The table below lists 15 films that contain sulfur with their mean nearest-neighbour distance, ionisation energy and surface energy, all calculated with r2SCAN in VASP 6.6.1.

| crystal | crystal structure | film | mean nearest-neighbour distance (Å) | ionisation energy (eV) | surface energy (J/m²) |
|---|---|---|---|---|---|
| SrS(001) | rock salt | 17.9 Å | 3.0008 | 4.75 | 0.459 |
| Pb4Te2SeS(010) | C2/m | 4.4 Å | 2.8403 | 4.93 | 0.211 |
| KYS2(11-20) | R-3m | 6.1 Å | 2.7756 | 4.46 | 0.853 |
| Ca3SeS2(11-20) | P-6m2 | 6.0 Å | 2.7214 | 4.53 | 0.905 |
| CdPbTeS(11-20) | R3m | 4.2 Å | 2.6267 | 5.33 | 0.150 |
| PbSnS2(010) | Amm2 | 10.2 Å | 2.5850 | 4.98 | 0.375 |
| Cd4TeSeS2(010) | Cm | 10.7 Å | 2.5667 | 5.88 | 0.297 |
| Ga4CdSb4S(11-20) | R3m | 4.3 Å | 2.5213 | 5.17 | 0.424 |
| Mg3HgSe2S2(11-20) | P3m1 | 4.1 Å | 2.4974 | 6.31 | 0.277 |
| Ag2S(010) | Cmcm | 6.9 Å | 2.4025 | 6.11 | 0.250 |
| SnS2(110) | I-42d | 11.7 Å | 2.3607 | 6.78 | 0.605 |
| Zn5TeSeS3(010) | Imm2 | 5.9 Å | 2.3434 | 5.32 | 0.466 |
| Cu2SiSeS2(010) | Imm2 | 11.0 Å | 2.1797 | 4.64 | 0.372 |
| BeS(110) | zinc blende | 5.2 Å | 2.0446 | 6.76 | 0.745 |
| CaSO4(100) | Cmcm | 3.5 Å | 1.6228 | 7.48 | 0.433 |

The ionisation energy and the mean nearest-neighbour distance mostly move in opposite directions here. A crystal with a higher ionisation energy usually has a smaller mean nearest-neighbour distance. For CdPbTeS(11-20) against Cu2SiSeS2(010) it works the other way: the higher ionisation energy belongs to CdPbTeS(11-20) (5.33 eV against 4.64 eV), but the mean nearest-neighbour distance of CdPbTeS(11-20) is larger (2.6267 Å against 2.1797 Å). The highest ionisation energy in the table belongs to CaSO4(100) (7.48 eV), and the lowest to KYS2(11-20) (4.46 eV).